Below, the minimum direct gaps are listed for 12 crystals that contain indium. These values were obtained from calculations with HSE06 in VASP. The crystal structures had been relaxed with r2SCAN before these calculations were made. The mean atomic mass in the table was not calculated but follows from the formula of each crystal.

```
crystal     structure  mean atomic mass (u)  minimum direct gap (eV)
GaIn2Sb3         Imm2                110.77                      0.4
InN          wurtzite                 64.41                      0.7
In2CuAgTe4        I-4                113.93                      0.9
InCuSeS           P-4                 72.35                      1.0
CuInS2          I-42d                 60.62                      1.2
InSiP             R3m                 57.96                      1.5
ScIn3N4            Pm                 55.68                      1.7
Sc4InN5          Immm                 36.47                      1.9
Sc6GaInN8          C2                 35.40                      2.1
NbInPb2O6      P4/mmm                 71.81                      2.8
Sc2AlInN4        C2/m                 35.97                      2.9
Sr2TaInO6      P4/mmm                 56.70                      3.7
```

The minimum direct gap ranges from 0.4 eV for GaIn2Sb3 to 3.7 eV for Sr2TaInO6. Where the minimum direct gap is larger, the mean atomic mass is mostly lower. Against this tendency, NbInPb2O6 has a larger minimum direct gap than InSiP (2.8 eV against 1.5 eV) and still a higher mean atomic mass (71.81 u against 57.96 u). Averaged over the 3 crystals that contain copper, the minimum direct gap comes to 1.0 eV. The other crystals give a mean of 2.0 eV.